Calculated surface energy and mean nearest-neighbour distance of films with (100) faces that contain silicon

For 12 films with (100) faces that contain silicon, surface energy and mean nearest-neighbour distance were computed at the SevenNet-0 level using SevenNet and are summarized in the table.

```
crystal          crystal structure    film  surface energy (J/m²)  mean nearest-neighbour distance (Å)
LaScSi(100)                 I4/mmm   4.3 Å                  0.920                               2.8060
SiSn(100)                    I-4m2  13.4 Å                  0.256                               2.7954
HfSi(100)                     Pnma  13.6 Å                  2.301                               2.5798
Sc2AlSi2(100)               P4/mbm  16.4 Å                  1.354                               2.5659
W2MoSi6(100)                  C2/m  11.8 Å                  1.736                               2.5310
PdSi(100)                     Pnma  11.1 Å                  1.051                               2.4745
PtRuRe2Si2(100)             Pmn2_1   5.9 Å                  1.720                               2.4452
Pd2SiGe(100)                Pmn2_1   5.2 Å                  0.814                               2.4395
YNi2Si2(100)                I4/mmm   6.0 Å                  1.412                               2.3899
Ni2SiGe(100)                  P2_1   9.2 Å                  0.336                               2.3507
CoNi2Si6(100)                 Immm   3.8 Å                  1.003                               2.2850
SnSiO4(100)                P-42_1m   4.5 Å                  0.270                               1.7035
```

The highest surface energy is found for HfSi(100), the lowest surface energy for SiSn(100). No correlation between surface energy and mean nearest-neighbour distance can be identified from these values.